The table lists the formation energy, effective hole mass and band gap of 10 crystals that contain antimony, all calculated with PBEsol in ABINIT.

```
crystal	structure	formation energy (eV/atom)	hole mass (mₑ)	band gap (eV)
Lu2InSbO6	R3	-2.4374	2.3	2.22
Ba2BiSbCl2O4	Amm2	-2.0983	3.2	2.95
Li2VSbO6	R-3	-1.9639	1.9	1.73
NaSbO3	Cmcm	-1.5522	1.5	0.98
Tl3SbO3	R3m	-0.7781	0.8	1.15
Al6SbAs4P	P3m1	-0.3746	0.3	0.51
Ta3NbRu4Sb4	P-43m	-0.3697	0.7	0.48
Al4SbAs3	I-42m	-0.3426	0.2	1.03
Al3SbAs2	I-4m2	-0.3053	0.2	1.09
Al3GaSb2As2	Pm	-0.2338	0.1	0.41
```

The largest effective hole mass belongs to Ba2BiSbCl2O4, at 3.2 mₑ, and the smallest effective hole mass to Al3GaSb2As2, at 0.1 mₑ. As the effective hole mass goes up, the formation energy mostly goes down. Compare Ba2BiSbCl2O4 and Lu2InSbO6. The effective hole mass of Ba2BiSbCl2O4 is larger (3.2 mₑ against 2.3 mₑ), but its formation energy is higher (-2.0983 eV/atom against -2.4374 eV/atom). Averaged over the 5 crystals that contain oxygen, the effective hole mass is 1.9 mₑ, against 0.3 mₑ for the rest. The band gaps here come from PBEsol, which usually puts them below the measured values.